Values of formation energy and mean nearest-neighbour distance for 16 crystals of space group P-3m1 are given below. They were computed with VASP 6.6.1 using r2SCAN. The column for mean atomic mass is computed from the formula alone.

```
crystal     formation energy (eV/atom)  mean atomic mass (u)  mean nearest-neighbour distance (Å)
LaSc2AlO6                       −3.340                 35.18                                 2.10
Zr2TiO6                         −3.510                 36.26                                 2.12
BaHfAs2O8                       −2.447                 49.47                                 1.81
LaAl2BiO6                       −2.740                 49.78                                 1.96
SiGe                             0.019                 50.36                                 2.40
Ba2MgO3                         −2.569                 57.83                                 2.52
Nb3SnPb2O9                      −2.168                 63.72                                 2.19
TiTaC                           −0.691                 80.28                                 2.16
Hf2MoN3                         −1.412                 82.49                                 2.20
NiRu2                            0.175                 86.94                                 2.60
Ag3Bi2SbS6                      −0.276                 87.97                                 2.79
Ta4V6GaSi                       −0.285                 93.94                                 2.58
In3Ag2                          −0.002                112.04                                 2.87
La2Te2S                         −1.890                113.02                                 3.11
LuY                              0.010                131.94                                 3.44
HgPt2Se3                        −0.427                137.94                                 2.54
```

A larger mean nearest-neighbour distance mostly goes with a higher mean atomic mass. The tendency does not hold for SiGe compared with TiTaC. Although SiGe has the larger mean nearest-neighbour distance (2.40 Å, against 2.16 Å for TiTaC), its mean atomic mass of 50.36 u is lower than the 80.28 u of TiTaC. Another case: Ag3Bi2SbS6 has a larger mean nearest-neighbour distance than HgPt2Se3 (2.79 Å vs. 2.54 Å), while the mean atomic mass of Ag3Bi2SbS6 (87.97 u) is lower than that of HgPt2Se3 (137.94 u). Ta4V6GaSi and HgPt2Se3 have nearly the same mean nearest-neighbour distance (2.58 Å and 2.54 Å) but clearly different mean atomic mass (93.94 u and 137.94 u).